## Values of minimum direct gaps calculated for crystals of space group C2

The minimum direct gaps reported here for 8 crystals of space group C2 are calculated values. They were obtained with GPAW, using r2SCAN. The structures used here were obtained from a previous relaxation with PBEsol. The mean atomic mass depends only on the chemical formula and is therefore not a result of the calculations.

```json
[
  {"crystal": "TiSi2O6", "mean atomic mass (u)": 22.2, "minimum direct gap (eV)": 4.854},
  {"crystal": "ZrSi2O6", "mean atomic mass (u)": 27.0, "minimum direct gap (eV)": 6.092},
  {"crystal": "Si3TeO8", "mean atomic mass (u)": 28.3, "minimum direct gap (eV)": 4.271},
  {"crystal": "LiGaAs2O7", "mean atomic mass (u)": 30.8, "minimum direct gap (eV)": 3.570},
  {"crystal": "WSi3O8", "mean atomic mass (u)": 33.0, "minimum direct gap (eV)": 2.005},
  {"crystal": "ZrTiO4", "mean atomic mass (u)": 33.8, "minimum direct gap (eV)": 4.068},
  {"crystal": "HfSi2O6", "mean atomic mass (u)": 36.7, "minimum direct gap (eV)": 6.006},
  {"crystal": "ZrHfO4", "mean atomic mass (u)": 55.6, "minimum direct gap (eV)": 5.201}
]
```

When the crystals are compared by mean atomic mass, no consistent trend in the minimum direct gap is observed. The minimum direct gap varies non-monotonically down the group in the series TiSi2O6 4.854 eV, ZrSi2O6 6.092 eV, HfSi2O6 6.006 eV.